### Electron affinity, band gap and mean nearest-neighbour distance of films with (100) faces that contain oxygen

This table contains 15 films with (100) faces that contain oxygen together with their electron affinity, band gap and mean nearest-neighbour distance, each calculated with LDA as implemented in VASP.

```
crystal          crystal structure                    film  electron affinity (eV)  band gap (eV)  mean nearest-neighbour distance (Å)
Li2HfO3(100)                  C2/m                   4.7 Å                   2.045            4.1                                 2.06
Zr2Hf3O10(100)                   –  9 Å, Zr at the surface                   2.312            3.0                                 2.04
LaLuO3(100)                   Pnma                   5.9 Å                   2.543            3.0                                 2.12
Li3AlGa2O6(100)               C2/m                   4.3 Å                   2.990            2.2                                 1.83
SiO2(100)                 P4_12_12                   4.9 Å                   3.128            5.7                                 1.62
CO2(100)                  P4_12_12                   4.0 Å                   3.683            4.4                                 1.24
AlGaO3(100)                   C2/m                   5.8 Å                   3.881            3.2                                 1.83
ZrTiO4(100)                  I-4m2                   7.7 Å                   4.107            3.0                                 1.90
ZrO2(100)                   Pca2_1                  10.4 Å                   4.209            3.4                                 2.02
TaAlO4(100)                  I-4m2                   5.7 Å                   4.551            1.8                                 1.84
Hf3Sn2O10(100)                   –  9 Å, Sn at the surface                   5.214            0.5                                 2.06
SnO2(100)                 I4_1/amd                   6.0 Å                   5.544            1.3                                 2.00
SnSiO4(100)                P-42_1m                   4.4 Å                   5.581            2.7                                 1.69
Au4S3O3(100)                    C2                   8.6 Å                   5.882            0.3                                 2.07
HfGeO4(100)                   Cmmm                   6.5 Å                   6.558            1.8                                 1.87
```

HfGeO4(100) has the largest electron affinity of all entries, 6.558 eV, while Li2HfO3(100) has the smallest electron affinity, 2.045 eV. For most pairs of crystals in the table, the one with the larger band gap has the smaller electron affinity. An exception is ZrO2(100): its band gap is larger than that of Li3AlGa2O6(100) (3.4 eV against 2.2 eV), yet its electron affinity is larger (4.209 eV against 2.990 eV). A further exception is CO2(100): its band gap of 4.4 eV is larger than that of Zr2Hf3O10(100) (3.0 eV), yet its electron affinity of 3.683 eV is larger than that of Zr2Hf3O10(100) (2.312 eV). Grouping the table by whether the crystals contain tin gives a mean electron affinity of 5.446 eV for those 3 crystals and 3.824 eV for the others.